The maximum atomic spin moment and density of states near the Fermi level listed here for 10 crystals that contain manganese are calculated values. We obtained them with LDA in FLEUR. Before these calculations, all structures had been relaxed with PBE. The mean atomic mass is included for reference. It follows from the formula and involves no calculation of the crystal.

```
crystal   structure  mean atomic mass (u)  max. spin moment of an atom (μB)  DOS within 0.2 eV of the Fermi level (states/eV per atom)
TaMnP2        P-3m1                 74.46                               1.8                                                      0.587
Mn2CdNi      P4/mmm                 70.24                               3.4                                                      0.916
MnNi2Sb     Heusler                 73.52                               3.4                                                      0.600
Mn3ZnTe4      P-3m1                 92.57                               3.7                                                      0.748
MnGaGe       P4/nmm                 65.76                               1.8                                                      0.717
MnFe2Co        P2/m                 56.39                               2.2                                                      1.565
MnFeCo2        Cmm2                 57.16                               2.5                                                      1.610
MnMoP2        P-3m1                 53.21                               1.4                                                      0.528
MnPd2Sb     Heusler                 97.38                               3.9                                                      0.456
MnAl2Ni      P4/mmm                 41.90                               2.1                                                      0.490
```

Of the crystals listed, MnPd2Sb has the largest maximum atomic spin moment (3.9 μB) and MnMoP2 the smallest (1.4 μB). Across the table, a higher mean atomic mass tends to go with a larger maximum atomic spin moment. Compare TaMnP2 with MnFeCo2. Although TaMnP2 has the higher mean atomic mass (74.46 u, against 57.16 u), its maximum atomic spin moment of 1.8 μB is smaller than the 2.5 μB of MnFeCo2. The same happens for MnGaGe and MnFe2Co. Although MnGaGe has a higher mean atomic mass (65.76 u, against 56.39 u for MnFe2Co), its maximum atomic spin moment is smaller, at 1.8 μB compared with 2.2 μB.